Computed effective electron mass and band gap across crystals of space group Imm2

For 6 crystals of space group Imm2, I calculated effective electron mass and band gap with PBE+D3(BJ) in GPAW, and the table collects them. The column for mean atomic mass doesn't depend on the calculations at all, only on the formula.

```
crystal,mean atomic mass (u),electron mass (mₑ),band gap (eV)
ScAlB10N12,14.51,0.7,2.963
Au4Br3Cl,132.88,0.6,1.827
Au4BrCl3,121.77,0.7,1.756
Cd3Pb5O8,93.83,0.5,1.336
Al3Sb2As,66.56,0.4,1.054
Al2BAs2P,40.93,0.3,0.506
```

By and large, the effective electron mass is larger for crystals whose band gap is larger. Against the tendency, Au4Br3Cl and Au4BrCl3 stand the other way round in effective electron mass: Au4Br3Cl has the larger band gap (1.827 eV vs. 1.756 eV), but an effective electron mass of 0.6 mₑ, which is smaller than 0.7 mₑ.